We report calculated formation energies for 10 crystals of three elements. Calculations used LDA in Quantum ESPRESSO 7.5. The mean atomic masses listed are formula-based values, not calculation results.

\begin{tabular}{lrr}
\hline
crystal & mean atomic mass (u) & formation energy (eV/atom) \\
\hline
CaMgF4 (P4/mmm) & 23.4 & -3.896 \\
SiSe2O6 (P2\_1/c) & 31.3 & -1.722 \\
Mg5SeS4 (I4/mmm) & 32.9 & -1.529 \\
SnSiO3 (Amm2) & 39.0 & -1.510 \\
KZn2Al2 (I4/mmm) & 44.8 & 0.098 \\
ZnHgF4 (Cmmm) & 57.0 & -1.961 \\
AgIrO3 (Fd-3m) & 69.6 & -0.748 \\
GaInCo4 (P-6m2) & 70.0 & 0.146 \\
In2TeS (P2\_1/m) & 97.3 & -0.351 \\
ReTeS (P6\_3mc) & 115.3 & -0.118 \\
\hline
\end{tabular}

The data show a general trend of formation energy rising with mean atomic mass. For ZnHgF4 and Mg5SeS4 the trend does not hold: ZnHgF4 has the higher mean atomic mass (57.0 u, 32.9 u for Mg5SeS4), and its formation energy of -1.961 eV/atom is lower than the -1.529 eV/atom of Mg5SeS4. GaInCo4 has the highest formation energy in the table (0.146 eV/atom), and CaMgF4 has the lowest formation energy (-3.896 eV/atom).